So far, 15 zirconium vacancies have been calculated with r2SCAN in VASP, and their defect formation energy and density of states near the Fermi level are listed in the table.

| crystal | crystal structure | defect | defect formation energy (eV) | DOS within 0.4 eV of the Fermi level (states/eV per atom) |
|---|---|---|---|---|
| Zr2Ir | I4/mcm | Zr vacancy, cell of 23 atoms | 3.0 | 0.974 |
| Zr6ZnSb2 | P-62m | Zr vacancy (11-fold site), cell of 26 atoms | 3.2 | 0.821 |
| ZrZn3Ni2 | P6/mmm | Zr vacancy, cell of 35 atoms | 4.3 | 0.603 |
| Zr3C2 | R-3c | Zr vacancy, cell of 29 atoms | 3.8 | 0.564 |
| Zr3CN | R3c | Zr vacancy, cell of 29 atoms | 4.3 | 0.550 |
| ZrHfN | Pmn2_1 | Zr vacancy, cell of 23 atoms | 4.0 | 0.510 |
| Zr2WSi2 | P4/mbm | Zr vacancy, cell of 29 atoms | 4.7 | 0.419 |
| ZrCuSi2 | P4/nmm | Zr vacancy, cell of 31 atoms | 5.1 | 0.366 |
| Zr5Sn2C3 | R-3m | Zr vacancy (site 3 of 3), cell of 29 atoms | 5.0 | 0.315 |
| ZrHfNbN3 | Imm2 | Zr vacancy, cell of 29 atoms | 2.2 | 0.304 |
| Zr3HfNb2N6 | P-6m2 | Zr vacancy (site 1 of 2), cell of 47 atoms | 2.7 | 0.278 |
| Zr3HfN4 | Imm2 | Zr vacancy (site 1 of 2), cell of 31 atoms | 4.2 | 0.263 |
| Zr5S8 | R-3m | Zr vacancy (site 2 of 3), cell of 25 atoms | 2.5 | 0.250 |
| Zr3Hf2N5 | C2/m | Zr vacancy (site 1 of 2), cell of 29 atoms | 2.0 | 0.243 |
| Zr2CN | P4/mmm | Zr vacancy (next to 4 C and 2 N), cell of 31 atoms | 6.3 | 0.211 |

In this table, density of states near the Fermi level and defect formation energy show no clear relation to each other. The 7 crystals that contain nitrogen have a mean density of states near the Fermi level of 0.337 states/eV per atom, and the others one of 0.539 states/eV per atom. For density of states near the Fermi level, the range runs from 0.211 states/eV per atom for the Zr vacancy in Zr2CN up to 0.974 states/eV per atom for the Zr vacancy in Zr2Ir. Defect energies are given for neutral defects, with atoms exchanged with the pure elements.